The table below lists the calculated volume per atom, density and formation energy of 12 crystals that contain fluorine, obtained with LAK in VASP. The mean atomic mass is not a calculated result: it follows directly from the formula.

\begin{tabular}{lrrrrr}
\hline
crystal & structure & volume per atom (Å³) & mean atomic mass (u) & density (g/cm³) & formation energy (eV/atom) \\
\hline
Cs2SiF6 & Fm-3m & 19.0 & 45.32 & 4.0 & -3.4468 \\
BaZnPF & P4/nmm & 20.9 & 63.17 & 5.0 & -2.1500 \\
SrBIF4 & F-43m & 17.8 & 43.05 & 4.0 & -2.9915 \\
K2CrF6 & Fm-3m & 14.3 & 27.13 & 3.1 & -3.0342 \\
MgAgF3 & cubic perovskite & 12.0 & 37.83 & 5.2 & -2.9651 \\
VClF3 & cubic perovskite & 12.5 & 28.68 & 3.8 & -2.3305 \\
BaBIF4 & F-43m & 19.3 & 50.15 & 4.3 & -3.0966 \\
CsSnF3 & R3c & 22.6 & 61.72 & 4.5 & -2.7915 \\
LiF & rock salt & 7.9 & 12.97 & 2.7 & -3.2613 \\
BaHF & half-Heusler & 20.9 & 52.45 & 4.2 & -2.4276 \\
KF & rock salt & 18.4 & 29.05 & 2.6 & -3.0312 \\
CsKSiF6 & F-43m & 17.1 & 34.90 & 3.4 & -3.4089 \\
\hline
\end{tabular}

Next, set mean atomic mass against volume per atom. On the whole, the crystals with a higher mean atomic mass are those with a larger volume per atom. MgAgF3 runs against this trend. Its mean atomic mass is higher than that of K2CrF6 (37.83 u against 27.13 u), yet its volume per atom is smaller (12.0 Å³ against 14.3 Å³). The 3 crystals that contain barium have a mean volume per atom of 20.4 Å³. The others average 15.7 Å³. Of all entries, CsSnF3 shows the largest volume per atom (22.6 Å³), while LiF shows the smallest (7.9 Å³).